For 6 crystals that contain phosphorus, the effective electron mass and effective hole mass were calculated with TM, using VASP 6.6.1, and are summarised in the table.

```
crystal           electron mass (mₑ)  hole mass (mₑ)
CsCdP (P4/nmm)                  0.30           0.501
RbCdP (P4/nmm)                  0.13           0.500
Ga2CuPS2 (I-4m2)                0.16           0.365
Al2AsP (R3m)                    0.32           0.313
B2PN (P-4m2)                    0.26           0.264
Al2GaSb2P (Imm2)                0.21           0.196
```

- Values of the effective hole mass range from 0.196 mₑ for Al2GaSb2P to 0.501 mₑ for CsCdP.
- Within this set, the effective electron mass cannot be inferred from the effective hole mass, as no clear relation between them is seen.
- Although the effective hole mass is almost equal for CsCdP and RbCdP (0.501 mₑ against 0.500 mₑ), the effective electron mass differs clearly, at 0.30 mₑ and 0.13 mₑ.